Crystals that contain hafnium: density, mean nearest-neighbour distance and minimum direct gap

Calculations with vdW-DF-C09, run in SIESTA, supplied the density, mean nearest-neighbour distance and minimum direct gap of the 13 crystals that contain hafnium collected in the table below. The mean atomic mass does not come from the calculations at all but simply from the composition in the formula.

| crystal | structure | mean atomic mass (u) | density (g/cm³) | mean nearest-neighbour distance (Å) | minimum direct gap (eV) |
|---|---|---|---|---|---|
| ZrHf2Se6 | C2/m | 102 | 6.951 | 2.67 | 0.5 |
| HfS2 | Pa-3 | 81 | 6.668 | 2.55 | 0.5 |
| HfS2 | CdI2 type | 81 | 6.303 | 2.54 | 1.7 |
| ZrHfS4 | P-4m2 | 66 | 5.489 | 2.53 | 0.8 |
| BaSrHf2O6 | Imm2 | 68 | 8.032 | 2.19 | 3.9 |
| SrHfO3 | P4/mbm | 63 | 7.693 | 2.18 | 3.8 |
| SrHfO3 | I4/mcm | 63 | 7.717 | 2.18 | 4.1 |
| HfTiPb2O6 | Fm-3m | 74 | 9.357 | 2.15 | 2.5 |
| Mg2HfTiO6 | Fm-3m | 37 | 5.061 | 2.10 | 1.2 |
| Sr2HfTiO6 | C2/m | 50 | 6.506 | 2.09 | 2.7 |
| HfO2 | Pca2_1 | 70 | 10.597 | 2.06 | 4.5 |
| HfO2 | I4_1/amd | 70 | 8.367 | 2.06 | 4.6 |
| Hf2Al2O7 | C2/m | 48 | 6.617 | 1.83 | 3.2 |

In most cases, the crystals with the larger mean nearest-neighbour distance turn out to be the ones with the smaller minimum direct gap. The trend does not always hold. BaSrHf2O6 has a larger mean nearest-neighbour distance than Mg2HfTiO6 (2.19 Å against 2.10 Å), yet its minimum direct gap is larger: 3.9 eV compared with 1.2 eV. Also at odds with the trend are SrHfO3 (I4/mcm) and Sr2HfTiO6. The mean nearest-neighbour distance of SrHfO3 (I4/mcm) is larger (2.18 Å against 2.09 Å for Sr2HfTiO6), and yet Sr2HfTiO6 shows a minimum direct gap of 2.7 eV while that of SrHfO3 (I4/mcm) is 4.1 eV, so it is SrHfO3 (I4/mcm) whose minimum direct gap is larger. A near tie in mean nearest-neighbour distance (2.09 Å for Sr2HfTiO6, 2.06 Å for HfO2 (Pca2_1)) does not carry over to the minimum direct gap, which is 2.7 eV for Sr2HfTiO6 and 4.5 eV for HfO2 (Pca2_1). Of all the crystals listed, ZrHf2Se6 has the largest mean nearest-neighbour distance, namely 2.67 Å, and Hf2Al2O7 the smallest, namely 1.83 Å.